**Work function and density of states near the Fermi level of films that contain vanadium**

The table lists the work function and density of states near the Fermi level of 17 films that contain vanadium, calculated with PBE in SIESTA. Before these calculations, each structure was relaxed with PBEsol.

```
crystal,crystal structure,film,work function (eV),DOS within 0.2 eV of the Fermi level (states/eV per atom)
VPt2(010),Immm,7.6 Å,4.43,1.11
Ta3V2C5(001),–,"11 Å, V at the surface",4.28,0.44
VSiC2(11-20),P3m1,6.2 Å,4.14,0.44
NbVS4(010),Cmmm,8.3 Å,5.40,0.68
Sc2V(11-20),P-6m2,11.7 Å,3.04,1.05
VIr3(111),Cu3Au type,11.0 Å,5.13,0.83
HfTa2V2C5(010),Immm,4.4 Å,3.15,0.36
VGaGe2(11-20),P3m1,4.1 Å,4.22,0.54
VRuSi(110),half-Heusler,4.0 Å,4.05,1.42
V2O3(0001),R-3c,9.5 Å,2.78,0.49
VAl(11-20),WC type,5.5 Å,3.81,1.10
HfTi2V2N5(001),Immm,7.5 Å,2.85,0.65
VAlO3(0001),R-3,13.6 Å,3.09,0.66
Ta2V3CN4(110),I4/mmm,8.4 Å,3.17,0.59
VCo2NiSi2(010),P2_1/m,7.1 Å,4.54,0.81
TaVRu2(110),P4/mmm,4.1 Å,4.18,1.22
VNi2(100),Immm,3.7 Å,4.10,1.52
```

The highest density of states near the Fermi level in the table belongs to VNi2(100) (1.52 states/eV per atom), the lowest to HfTa2V2C5(010) (0.36 states/eV per atom). Work function does not follow density of states near the Fermi level in any clear way across these crystals. The mean density of states near the Fermi level is 0.46 states/eV per atom among the 4 crystals that contain carbon and 0.93 states/eV per atom among the rest.